**Results for crystals that contain manganese: net spin moments per atom**

Using VASP with LDA, I calculated the net spin moments per atom of 15 crystals that contain manganese, and these are the values. All structures come from an earlier relaxation with PBEsol. The mean atomic mass is taken from the formula and is not an output of the calculations.

```
crystal             mean atomic mass (u)  net moment per atom (μB)
BaMnSb2 (I4/mmm)                  108.95                      0.00
LaMnGa2 (P4/mmm)                   83.32                      0.73
MnCoNi3Pd3 (P-4m2)                 76.15                      1.02
Mn5Se8 (C2/m)                      69.73                      0.16
V3Mn3Sn2 (Pm)                      69.38                      0.34
Mn3Co2NiGe6 (Cmmm)                 64.76                      0.33
MnCdCoSi (P4mm)                    63.59                      0.60
MnFe2Co4Ni5 (Pmmm)                 57.99                      1.23
NaMnFeAs2 (Cmme)                   56.72                      0.53
MnFe (CsCl type)                   55.39                      1.45
MgMnGe (P4/nmm)                    50.62                      0.57
YMn2Al3 (P6/mmm)                   46.62                      0.71
Mn5S8 (C2/m)                       40.86                      0.12
Mn3O4 (Fd-3m)                      32.69                      1.29
NbMnB4 (Pmmm)                      31.85                      0.00
```

The mean net spin moment per atom is 1.07 μB for the 3 crystals that contain iron and 0.49 μB for the remaining ones. There is no clear pattern connecting the net spin moment per atom with the mean atomic mass in these data.